## Computed formation energy and mean nearest-neighbour distance for a set of crystals of three elements

For each of 14 crystals of three elements, the formation energy and mean nearest-neighbour distance given in the table were obtained from SevenNet-0 calculations carried out with SevenNet.

\begin{tabular}{lrrr}
\hline
crystal & structure & formation energy (eV/atom) & mean nearest-neighbour distance (Å) \\
\hline
InCuO2 & P6\_3/mmc & -1.18 & 1.94 \\
TlCuO2 & P6\_3/mmc & -0.61 & 1.95 \\
Ag3SbO4 & P-43n & -0.60 & 2.10 \\
NaLiO & Pnma & -1.49 & 2.16 \\
NbPb2O4 & I4/mmm & -1.68 & 2.16 \\
TaNbC & P3m1 & -0.59 & 2.19 \\
CaZrO3 & cubic perovskite & -3.09 & 2.25 \\
Ni2PtSi6 & P-3m1 & -0.40 & 2.34 \\
NiPtGe & Pm & -0.37 & 2.41 \\
Ti4Co7Ge6 & Im-3m & -0.58 & 2.47 \\
Al3Sb2P & I-4m2 & -0.28 & 2.54 \\
BaRu2P2 & I4/mmm & -0.97 & 2.56 \\
Hg2SeS & P-4m2 & -0.17 & 2.64 \\
Ta2VW3 & Cmmm & -0.18 & 2.68 \\
\hline
\end{tabular}

With a formation energy of -0.17 eV/atom, Hg2SeS stands at the top of the set. CaZrO3 stands at the bottom, with -3.09 eV/atom. The data suggest a general tendency: where the mean nearest-neighbour distance is larger, the formation energy is usually higher too. An exception is CaZrO3. Its mean nearest-neighbour distance (2.25 Å) is larger than that of TlCuO2 (1.95 Å), yet its formation energy, -3.09 eV/atom, is lower than the -0.61 eV/atom of TlCuO2. The 6 crystals that contain oxygen have a mean formation energy of -1.44 eV/atom, compared with -0.44 eV/atom for the remaining ones.